Maximum atomic spin moment and density of states near the Fermi level for a set of point defects in crystals that contain oxygen

I calculated the maximum atomic spin moment and density of states near the Fermi level of 12 point defects in crystals that contain oxygen with r2SCAN in VASP, and the results are in the table below.

| crystal | crystal structure | defect | max. spin moment of an atom (μB) | DOS within 0.4 eV of the Fermi level (states/eV per atom) |
|---|---|---|---|---|
| VO2 | P4_2/mnm | S-doped, cell of 24 atoms | 1.354 | 0.236 |
| NbVO4 | I4_1md | 16.7% W | 1.959 | 0.218 |
| CrAg2O2 | P-3m1 | O vacancy, cell of 34 atoms | 2.922 | 0.291 |
| CoPdO2 | R-3m | Co-on-Pd antisite, cell of 28 atoms | 2.426 | 0.187 |
| SrRuO3 | Imma | N-doped, cell of 30 atoms | 1.482 | 0.297 |
| Ba2MnMoO6 | Fm-3m | 25% Rb | 4.106 | 0.106 |
| TaNb2VO8 | Cmm2 | O vacancy (site 4 of 4), cell of 23 atoms | 2.463 | 0.342 |
| ScMnAsO | P4/nmm | O vacancy, cell of 31 atoms | 3.633 | 0.472 |
| Sr2AlMoO6 | Fm-3m | Al-on-Mo antisite, cell of 40 atoms | 0.303 | 0.175 |
| Y3TiO6 | P-62m | 5.56% P | 0.516 | 0.294 |
| V2AlO4 | Imma | Ti-doped, cell of 28 atoms | 2.399 | 0.249 |
| Sr2HfRuO6 | C2/m | 16.7% N | 1.724 | 0.154 |

The density of states near the Fermi level ranges from 0.106 states/eV per atom for Ba2MnMoO6 with 25% Rb to 0.472 states/eV per atom for the O vacancy in ScMnAsO. In this table, the density of states near the Fermi level and the maximum atomic spin moment are not related in any clear way. The density of states near the Fermi level is almost the same for the O vacancy in CrAg2O2 and Y3TiO6 with 5.56% P, 0.291 states/eV per atom and 0.294 states/eV per atom, while the maximum atomic spin moment differs clearly, 2.922 μB against 0.516 μB.